The following table contains band gaps for 7 crystals that contain indium. The values were calculated with FLEUR at the WC level. The geometries used here had been relaxed with LDA. Mean atomic masses are obtained from the formulas alone and were not calculated.

```
crystal             band gap (eV)  mean atomic mass (u)
Sc6InN7 (Immm)                0.3                  34.5
Sc2InN3 (C2/m)                0.8                  41.1
InAlN2 (R-3m)                 2.1                  42.5
ScInN2 (P4/mmm)               0.7                  46.9
In2CoNi (P4/mmm)              0.0                  86.8
In2TeS (Fmmm)                 0.0                  97.3
InPd3 (Cu3Au type)            0.0                 108.5
```

Averaged over the 4 crystals that contain nitrogen, the band gap is 1.0 eV. For the other crystals the average is 0.0 eV. Where the band gap is larger, the mean atomic mass is, as a rule, lower. An exception is formed by InAlN2 and Sc6InN7: the band gap of InAlN2 (2.1 eV) is larger than that of Sc6InN7 (0.3 eV), yet its mean atomic mass (42.5 u) is higher than that of Sc6InN7 (34.5 u).

A calculation with WC usually yields band gaps that are smaller than measured.